A survey of crystals of space group Immm: computed Poisson's ratio, Debye temperature and formation energy

Gathered in the table are 6 crystals of space group Immm, together with their Poisson's ratio, Debye temperature and formation energy as calculated with GPAW using PBE.

```
crystal     Poisson's ratio  elastic Debye temperature (K)  formation energy (eV/atom)
BaCa2F6                0.32                          350.2                       -3.84
SiGeSn2O8              0.28                          642.0                       -1.77
Hf2GeSnO8              0.29                          516.5                       -2.49
YSc2N3                 0.20                          748.7                       -1.79
Mg6SiGe2               0.17                          472.0                       -0.23
NaLi5CdCl8             0.27                          290.2                       -1.69
```

At one end of the range of Poisson's ratios stands BaCa2F6 with 0.32, at the other Mg6SiGe2 with 0.17. In most of these crystals a higher Poisson's ratio is matched by a lower formation energy, although this holds as a tendency rather than a rule. One pair that goes against it is SiGeSn2O8 and YSc2N3. Although SiGeSn2O8 has the higher Poisson's ratio, 0.28 compared with 0.20, its formation energy of -1.77 eV/atom is higher than the -1.79 eV/atom of YSc2N3.